**The density and volume per atom of crystals of space group Pmmm, as calculated**

Here are 9 crystals of space group Pmmm with their density and volume per atom, calculated with PBE using VASP. The mean atomic mass in the table is not a calculated result. It follows directly from the formula.

| crystal | density (g/cm³) | volume per atom (Å³) | mean atomic mass (u) |
|---|---|---|---|
| Ta2ZnPb | 13.8 | 19.09 | 158.62 |
| NbWMo6 | 11.0 | 16.09 | 106.56 |
| Ta3WO8 | 10.0 | 11.85 | 71.22 |
| Hf3Ti5N8 | 8.8 | 10.51 | 55.43 |
| Nb3CN2 | 8.0 | 10.96 | 53.12 |
| Ti2TaVSi4 | 6.3 | 14.59 | 55.00 |
| Zn2Sn2TeSe3 | 6.0 | 25.18 | 91.59 |
| ZrTiO4 | 4.7 | 11.94 | 33.85 |
| SrCuSO | 4.5 | 18.49 | 49.81 |

In terms of density, the range runs from 4.5 g/cm³ for SrCuSO up to 13.8 g/cm³ for Ta2ZnPb. On the whole, the mean atomic mass rises with the density in this table. Hf3Ti5N8 and Zn2Sn2TeSe3 go the other way. The density is 8.8 g/cm³ for Hf3Ti5N8 and 6.0 g/cm³ for Zn2Sn2TeSe3, so higher for Hf3Ti5N8, but the mean atomic mass of Hf3Ti5N8 is lower, 55.43 u against 91.59 u. Zn2Sn2TeSe3 has the heavier atoms, yet it is less dense than Hf3Ti5N8. The reason is that its atoms take up more room, 25.18 Å³ per atom against 10.51 Å³, and density is mean atomic mass divided by volume per atom. On average, the density is 10.0 g/cm³ for the 3 crystals that contain tantalum and 7.2 g/cm³ for the others.